This table gives the change in volume per atom and distance to the site's neighbours of 12 point defects in crystals that contain lithium. All values were calculated with PET-OMAD-S using UPET.

| crystal | crystal structure | defect | change in volume (%) | mean distance to neighbours (Å) |
|---|---|---|---|---|
| LiMgSb | half-Heusler | Bi-doped, cell of 24 atoms | 0.888 | 2.76 |
| LiNbO3 | R3c | 12.5% Cu | 0.538 | 2.36 |
| Li2CdGeSe4 | I-42m | Zn-doped, cell of 40 atoms | −1.239 | 2.47 |
| LiZnN | half-Heusler | Mg-doped, cell of 48 atoms | 1.738 | 2.10 |
| NaLiAu2I2Br4 | P1 | 16.7% Se | −2.111 | 2.62 |
| LiTa2AgO6 | R3 | Pb-doped, cell of 40 atoms | 3.688 | 2.54 |
| Li6Tl5Cd | P3m1 | Sn-doped, cell of 36 atoms | −0.030 | 3.13 |
| LiBr | wurtzite | Ag-doped, cell of 36 atoms | 0.994 | 2.66 |
| NaLiTa2O6 | R3 | Mg-doped, cell of 40 atoms | −1.504 | 2.16 |
| LiOsO3 | R-3c | Re-doped, cell of 40 atoms | −0.134 | 1.89 |
| NaLiPt4 | F-43m | Mg-doped, cell of 24 atoms | −0.424 | 3.09 |
| LiC | Immm | 12.5% Mg, −1.5% biaxial strain in the (100) plane | −0.885 | 2.16 |

The change in volume per atom ranges from −2.111 % for NaLiAu2I2Br4 with 16.7% Se to 3.688 % for Pb-doped LiTa2AgO6. The change in volume per atom and the distance to the site's neighbours do not appear to be related in any clear way here. The 3 crystals that contain sodium have a mean change in volume per atom of −1.346 %, compared with 0.618 % for the others.